Computed substitution energy, distance to the site's neighbours and change in volume per atom for a set of point defects in crystals that contain tungsten

For 9 point defects in crystals that contain tungsten, the substitution energy, distance to the site's neighbours and change in volume per atom were calculated with PET-OMat-S+D3(BJ) in UPET 0.3.1 and are given in the table.

| crystal | crystal structure | defect | substitution energy (eV) | mean distance to neighbours (Å) | change in volume (%) |
|---|---|---|---|---|---|
| WMo3Se6S2 | Cm | Cr-doped, cell of 24 atoms | 0.70 | 2.4032 | −0.91 |
| W2Mo2TeS7 | P3m1 | P-doped, cell of 36 atoms | 1.53 | 2.4445 | −0.36 |
| WMoTeS3 | P3m1 | P-doped, cell of 24 atoms | 1.29 | 2.4603 | −1.21 |
| WS2 | P6_3/mmc | Mg-doped, cell of 24 atoms | 2.78 | 2.4744 | 1.08 |
| WMo3Se5S3 | P3m1 | Cl-doped, cell of 36 atoms | 0.56 | 2.5261 | 0.55 |
| WMoSe2S2 | P-6m2 | Ta-doped, cell of 24 atoms | −0.62 | 2.5519 | 0.73 |
| WSe2 | P6_3/mmc | Li-doped, cell of 54 atoms | 1.81 | 2.5589 | −0.08 |
| WMoSe4 | P-6m2 | Nb-doped, cell of 24 atoms | −0.56 | 2.5685 | 0.47 |
| W4Te3Se5 | P3m1 | Ga-doped, cell of 36 atoms | 2.50 | 2.6948 | 0.75 |

Substitution energy ranges from −0.62 eV for Ta-doped WMoSe2S2 to 2.78 eV for Mg-doped WS2. Change in volume per atom does not follow substitution energy in any clear way across these crystals.

Defect energies: neutral defects, with atoms exchanged with the pure elements.